## Computed values for phosphorus-doped crystals: distance to the site's neighbours, maximum gap near the Fermi level, change in volume per atom and substitution energy

For 8 phosphorus-doped crystals, the distance to the site's neighbours, maximum gap near the Fermi level, change in volume per atom and substitution energy were calculated with PBEsol using VASP 6.6.1, and the results are collected in the following table.

<table>
<tr><th>crystal</th><th>crystal structure</th><th>defect</th><th>mean distance to neighbours (Å)</th><th>max. gap near the Fermi level (eV)</th><th>change in volume (%)</th><th>substitution energy (eV)</th></tr>
<tr><td>C</td><td>I4_1/amd</td><td>P-doped, −1% biaxial strain in the (001) plane, cell of 32 atoms</td><td>1.70</td><td>3.1</td><td>2.6</td><td>6.51</td></tr>
<tr><td>MnSe</td><td>R-3m</td><td>P-doped, cell of 28 atoms</td><td>2.38</td><td>0.3</td><td>-2.7</td><td>0.68</td></tr>
<tr><td>VCu3Se4</td><td>P-43m</td><td>P-doped, cell of 32 atoms</td><td>2.25</td><td>0.7</td><td>-0.4</td><td>1.23</td></tr>
<tr><td>Si</td><td>diamond</td><td>P-doped, cell of 32 atoms</td><td>2.33</td><td>0.4</td><td>-0.9</td><td>0.12</td></tr>
<tr><td>ScAl5N6</td><td>C2/m</td><td>P-doped, cell of 36 atoms</td><td>2.27</td><td>2.1</td><td>5.1</td><td>5.36</td></tr>
<tr><td>Cu7AgO4</td><td>P2/m</td><td>P-doped, cell of 24 atoms</td><td>2.15</td><td>0.2</td><td>3.9</td><td>2.17</td></tr>
<tr><td>Zn6TeSe3S2</td><td>Pm</td><td>P-doped, cell of 24 atoms</td><td>2.30</td><td>1.0</td><td>-1.4</td><td>1.57</td></tr>
<tr><td>Al2SbAs</td><td>R3m</td><td>P-doped, cell of 28 atoms</td><td>2.39</td><td>0.7</td><td>-2.7</td><td>-1.03</td></tr>
</table>

The largest distance to the site's neighbours in the table belongs to P-doped Al2SbAs (2.39 Å), while P-doped C has the smallest (1.70 Å). The substitution energy and the distance to the site's neighbours tend to move in opposite directions: most crystals with a higher substitution energy have a smaller distance to the site's neighbours. Not every pair follows this rule. With 0.68 eV against 0.12 eV, P-doped MnSe has a higher substitution energy than P-doped Si, but its distance to the site's neighbours is larger: 2.38 Å compared with 2.33 Å.

Each defect is taken to be neutral, and its energy is computed for atoms exchanged with the pure elements.